Calculations with HSE06@PBE, run in GPAW, provide the ionisation energy, minimum direct gap and electron affinity of the 13 films with (001) faces that contain oxygen in the table below. The crystal structures come from an earlier relaxation with PBE.

\begin{tabular}{lrrrrr}
\hline
crystal & crystal structure & film & ionisation energy (eV) & minimum direct gap (eV) & electron affinity (eV) \\
\hline
LiInO2(001) & I4\_1/amd & 7.1 Å & 6.560 & 2.89 & 4.246 \\
Hf5Se2O8(001) & – & 13 Å, Se at the surface & 6.804 & 3.36 & 3.441 \\
Mg4ZnO5(001) & Immm & 22.6 Å & 5.980 & 3.45 & 2.534 \\
KSClO3(001) & – & 7 Å, S at the surface & 6.862 & 3.59 & 3.284 \\
NbInO4(001) & P2/c & 7.8 Å & 7.813 & 4.28 & 3.538 \\
BaO2(001) & I4/mmm & 3.5 Å & 5.539 & 4.62 & 1.123 \\
WPbO4(001) & I4\_1/a & 12.2 Å & 8.225 & 4.66 & 3.597 \\
ZrO2(001) & I4\_1/amd & 8.1 Å & 7.151 & 5.33 & 1.959 \\
SiO2(001) & P4\_32\_12 & 7.1 Å & 9.497 & 5.44 & 4.071 \\
LiAlO2(001) & P4\_12\_12 & 9.4 Å & 7.645 & 5.45 & 2.191 \\
HfO2(001) & Pbca & 15.3 Å & 8.418 & 5.46 & 2.986 \\
ZrGeO4(001) & – & 11 Å, O at the surface & 8.822 & 5.62 & 3.269 \\
BaWO4(001) & I4\_1/a & 9.7 Å & 8.161 & 6.26 & 1.899 \\
\hline
\end{tabular}

Crystals with a higher ionisation energy mostly have a larger minimum direct gap as well. SiO2(001) runs against this tendency: its ionisation energy is higher than that of BaWO4(001) (9.497 eV against 8.161 eV), yet its minimum direct gap is smaller (5.44 eV against 6.26 eV). WPbO4(001) and BaWO4(001) have nearly the same ionisation energy (8.225 eV and 8.161 eV) but clearly different minimum direct gaps (4.66 eV and 6.26 eV).